**Table of phonon-limited electron mobility at 300 K, basal-plane phonon-limited hole mobility at 300 K and formation energy: crystals of three elements**

Below are phonon-limited electron mobility at 300 K, basal-plane phonon-limited hole mobility at 300 K and formation energy for 10 crystals of three elements. The values come from r2SCAN calculations run in VASP. The mobility also draws on other calculations: HSE06 bands from VASP, and GGA electron–phonon couplings from Quantum ESPRESSO. The mean atomic mass is not a calculated result. It follows from the formula.

| crystal | mean atomic mass (u) | electron mobility at 300 K (cm²/(V s)) | basal-plane phonon-limited hole mobility at 300 K (cm²/(V s)) | formation energy (eV/atom) |
|---|---|---|---|---|
| TiSnS4 (I-4) | 49.1 | 42.5 | 19 | -0.8336 |
| Ca3SeS2 (P-3m1) | 43.9 | 72.0 | 36 | -2.4064 |
| AlAgSe2 (P-4m2) | 73.2 | 618.2 | 39 | -0.7055 |
| Mg2TeSe (P3m1) | 63.8 | 291.4 | 50 | -1.2397 |
| MgCdSe2 (R3m) | 73.7 | 416.7 | 50 | -1.1078 |
| Al2TeC (I-42d) | 48.4 | 546.8 | 58 | -0.2938 |
| Al2CO (P-4m2) | 20.5 | 518.4 | 87 | -1.4710 |
| Al2BP3 (P3m1) | 26.3 | 440.6 | 253 | -0.4031 |
| AlAgTe2 (P-4m2) | 97.5 | 1067.3 | 257 | -0.4089 |
| AlGa2As3 (P3m1) | 65.2 | 5786.5 | 331 | -0.5153 |

The phonon-limited electron mobility at 300 K ranges from 42.5 cm²/(V s) for TiSnS4 to 5786.5 cm²/(V s) for AlGa2As3. Crystals with a higher phonon-limited electron mobility at 300 K mostly have a higher basal-plane phonon-limited hole mobility at 300 K as well. Against the trend, AlAgSe2 has a higher phonon-limited electron mobility at 300 K than Al2BP3, 618.2 cm²/(V s) against 440.6 cm²/(V s), and a basal-plane phonon-limited hole mobility at 300 K that is lower, 39 cm²/(V s) against 253 cm²/(V s).